Table of crystals of three elements with their minimum direct gap, effective hole mass and effective electron mass

This covers 9 crystals of three elements. The minimum direct gap, effective hole mass and effective electron mass in the table were all obtained from mTASK calculations in VASP 6.6.1. The structures themselves come from an earlier relaxation with HSE06, not with the method used here.

| crystal | structure | minimum direct gap (eV) | hole mass (mₑ) | electron mass (mₑ) |
|---|---|---|---|---|
| ScAgO2 | R-3m | 4.10 | 0.748 | 0.6 |
| Zn2SiO4 | Cmmm | 3.60 | 0.810 | 0.3 |
| ScAuO2 | R-3m | 3.05 | 0.424 | 0.6 |
| Hf2CN4 | P-3m1 | 3.69 | 1.607 | 0.8 |
| Ag2SiTe3 | Cmc2_1 | 1.47 | 0.529 | 0.2 |
| Ba3SnO4 | Amm2 | 3.66 | 0.720 | 0.9 |
| CdSiP2 | I-42d | 2.35 | 0.351 | 0.3 |
| LiScO2 | R-3m | 6.61 | 1.230 | 1.5 |
| TaAgO3 | cubic perovskite | 3.09 | 1.602 | 0.4 |

- Crystals with a larger effective electron mass mostly have a larger minimum direct gap as well, though not in every case.
- ScAuO2 doesn't fit that tendency. Its effective electron mass is larger than that of Zn2SiO4 (0.6 mₑ against 0.3 mₑ), yet its minimum direct gap is smaller (3.05 eV against 3.60 eV).
- Ba3SnO4 and ScAgO2 are another exception: Ba3SnO4 has the larger effective electron mass (0.9 mₑ against 0.6 mₑ), but its minimum direct gap is smaller (3.66 eV against 4.10 eV).
- Of all the crystals listed, LiScO2 has the largest effective electron mass and Ag2SiTe3 the smallest effective electron mass: 1.5 mₑ and 0.2 mₑ, respectively.